## Table of volume per atom and density: elemental crystals

This table holds the volume per atom and density of 9 elemental crystals. All values were computed in ABINIT at the PBE+D3 level.

```
crystal,structure,volume per atom (Å³),density (g/cm³)
Ga,P2_1/m,18.6,6.2
Sn,fcc,27.4,7.2
Sb,Pmma,29.8,6.8
Ga,Cmcm,18.7,6.2
Ge,Imma,19.1,6.3
Ga,C2/c,18.8,6.2
Sb,I4/mmm,26.9,7.5
Ge,P6_3/mmc,24.0,5.0
Ti,P6/mmm,16.4,4.8
```

The volume per atom is largest for Sb (Pmma) (29.8 Å³) and smallest for Ti (16.4 Å³). As a tendency, the crystals with the higher densities are also those with the larger volumes per atom, with some exceptions. Compare Ga (P2_1/m) and Ge (P6_3/mmc): the density is 6.2 g/cm³ for Ga (P2_1/m) and 5.0 g/cm³ for Ge (P6_3/mmc), while the volume per atom is 18.6 Å³ and 24.0 Å³. So here the higher density goes with the smaller volume per atom. For reference, density is mean atomic mass over volume per atom. When mass is given in u and volume in Å³, the factor 1.6605 converts the ratio to g/cm³. Averaged over the 3 crystals that contain gallium, the volume per atom is 18.7 Å³. Over the rest it is 23.9 Å³.